For 12 phosphorus-doped crystals we list here the substitution energy and change in volume per atom, which were obtained from calculations with PBE+D3(BJ), carried out in VASP 6.6.1.

| crystal | crystal structure | defect | substitution energy (eV) | change in volume (%) |
|---|---|---|---|---|
| Al2SeS | R3m | P-doped, cell of 32 atoms | 2.19 | -0.459 |
| TiMoSe3S | P3m1 | P-doped, cell of 24 atoms | 1.66 | -1.301 |
| BiSCl | Pnma | P-doped, cell of 24 atoms | 2.44 | -0.760 |
| HfPtSe2S2 | Pm | P-doped, cell of 24 atoms | 1.66 | -1.482 |
| Ga4Te2SeS | P3m1 | P-doped, cell of 32 atoms | 1.32 | -1.213 |
| ZrS2 | CdI2 type | P-doped, cell of 27 atoms | 2.64 | -1.563 |
| NbWTe2Se2 | P3m1 | P-doped, cell of 24 atoms | 1.15 | -0.198 |
| AuSe | C2/m | P-doped, cell of 36 atoms | 0.62 | -2.191 |
| ZrMoS4 | P-6m2 | P-doped, cell of 24 atoms | 1.50 | -0.965 |
| MoS2 | P6_3/mmc | P-doped, +0.75% biaxial strain in the (0001) plane, cell of 24 atoms | 1.71 | -1.757 |
| WMoTeSe3 | P3m1 | P-doped, cell of 24 atoms | 0.40 | -2.106 |
| InSe | P-6m2 | P-doped, cell of 32 atoms | 1.55 | -1.230 |

As far as this set of crystals is concerned, the change in volume per atom gives no clear indication of the substitution energy. Only neutral defects are treated, and each energy is for atoms exchanged with the pure elements.